The electron affinity, effective electron mass, effective hole mass and energy above the bulk of sheets that contain selenium

This table collects the calculated electron affinity, effective electron mass, effective hole mass and energy above the bulk of 6 sheets that contain selenium. All values come from optB88-vdW calculations carried out in CP2K.

| crystal | form | electron affinity (eV) | electron mass (mₑ) | hole mass (mₑ) | energy above the bulk (J/m²) |
|---|---|---|---|---|---|
| HfSe2 | 2 layers | 5.2 | 0.3 | 0.19 | 0.40 |
| WSe2 | 3 layers | 3.9 | 0.6 | 0.99 | 0.41 |
| HfSeS | 3 layers | 5.4 | 0.3 | 0.20 | 0.42 |
| PtSnSe4 | 2 layers | 4.9 | 0.5 | 0.45 | 0.38 |
| W2Se3S | 2 layers | 3.8 | 0.5 | 1.09 | 0.42 |
| Hf3Se5S | single layer | 5.2 | 0.4 | 0.20 | 0.37 |

At 5.4 eV, the electron affinity of HfSeS is the largest in the table. The electron affinity of W2Se3S, at 3.8 eV, is the smallest. There is a general tendency for a larger electron affinity to be accompanied by a smaller effective hole mass. HfSeS is an exception: its electron affinity is larger than that of HfSe2 (5.4 eV against 5.2 eV), yet its effective hole mass is larger (0.20 mₑ against 0.19 mₑ). Averaged over the 3 crystals that contain hafnium, the electron affinity is 5.3 eV. For the others the mean is 4.2 eV.